## Crystals of space group R-3m, computed longitudinal speed of sound, Poisson's ratio, shear modulus and density

The table below lists the longitudinal speed of sound, Poisson's ratio, shear modulus and density of 7 crystals of space group R-3m, calculated with SevenNet-0 in SevenNet 0.13.0.

```
crystal     longitudinal speed of sound (km/s)  Poisson's ratio  shear modulus (GPa)  density (g/cm³)
BaSrHfSnO6                                 6.1            0.254                   88            7.113
FeNi2Pt                                    5.1            0.372                   66           12.286
Nb2SiC                                     6.5            0.358                   62            6.547
Al4CoAgRu2                                 5.6            0.366                   49            7.227
Al4Ni2PtRu                                 5.2            0.415                   32            8.264
HfZn3Ga3                                   3.9            0.329                   29            7.553
LiSbSe2                                    3.5            0.307                   17            5.045
```

There is a general tendency for the Poisson's ratio to be higher in crystals whose density is higher. The tendency does not hold for BaSrHfSnO6 and Nb2SiC. Although the density of BaSrHfSnO6 is higher (7.113 g/cm³, compared with 6.547 g/cm³), its Poisson's ratio of 0.254 is lower than the 0.358 of Nb2SiC.